Point defects in crystals that contain germanium, calculated distance to the site's neighbours and change in volume per atom

For 12 point defects in crystals that contain germanium, the distance to the site's neighbours and change in volume per atom given below were calculated with PBEsol, using GPAW 26.7.0.

```
crystal      crystal structure                      defect  mean distance to neighbours (Å)  change in volume (%)
K3LiGe4                   Pnma  Ba-doped, cell of 32 atoms                           3.8274                 −0.88
Ge4SnTe3Se2                 Cm  Bi-doped, cell of 30 atoms                           2.9315                  1.03
W2Si3Ge                   Amm2                    16.7% Bi                           2.7528                  2.29
WMoSi2Ge2                 P4mm  Re-doped, cell of 24 atoms                           2.6610                 −0.35
GeSn                      P3m1                    6.25% Sc                           2.6259                  0.08
Si5Ge                     C2/m                    3.33% As                           2.4419                  0.17
Ge7C                      P3m1                    14.3% Ga                           2.4390                 −0.87
Si3Ge                       Cm   P-doped, cell of 24 atoms                           2.3522                 −1.49
Ge3N4                     P31c   S-doped, cell of 28 atoms                           2.3481                  2.64
BeGeAsP                    R3m                       25% S                           2.2269                 −1.00
Si5Ge3                    P3m1   B-doped, cell of 32 atoms                           2.1252                 −2.71
Si5Ge2C3                    Cm                     11.1% B                           1.9976                  1.57
```

In this table the change in volume per atom and the distance to the site's neighbours show no clear relation. The largest and smallest values of the change in volume per atom are those of S-doped Ge3N4 (2.64 %) and B-doped Si5Ge3 (−2.71 %).